The table below lists the volume per atom and shear modulus of 14 crystals that contain silver, all of which were calculated with LDA in Quantum ESPRESSO 7.5.

| crystal | structure | volume per atom (Å³) | shear modulus (GPa) |
|---|---|---|---|
| AgMo3 | Cu3Au type | 15.057 | 103 |
| TiInAg2 | Heusler | 16.893 | 28 |
| NaAgCl2 | P4/mmm | 19.630 | 15 |
| TaAgO3 | cubic perovskite | 11.917 | 95 |
| LiAg2Ge | Heusler | 15.032 | 29 |
| RbAgF3 | cubic perovskite | 15.473 | 22 |
| Ag3AuS2 | R32 | 21.761 | 7 |
| AgCl | rock salt | 19.140 | 9 |
| Sc4CuAg3 | Im-3m | 17.968 | 35 |
| AgBr | rock salt | 21.801 | 12 |
| Mg2AgSb | Heusler | 20.087 | 23 |
| AlInAg2Te4 | I-4 | 30.558 | 17 |
| AgAu3 | Cu3Au type | 16.381 | 32 |
| Sc4Cu3Ag | Im-3m | 16.631 | 41 |

- The highest shear modulus in the table belongs to AgMo3 (103 GPa), and the lowest to Ag3AuS2 (7 GPa).
- On the whole, crystals with a higher shear modulus tend to have a smaller volume per atom, although the trend is not without exceptions.
- This tendency does not hold everywhere. Sc4CuAg3 has a higher shear modulus than RbAgF3 (35 GPa against 22 GPa), yet its volume per atom of 17.968 Å³ is larger than the 15.473 Å³ of RbAgF3.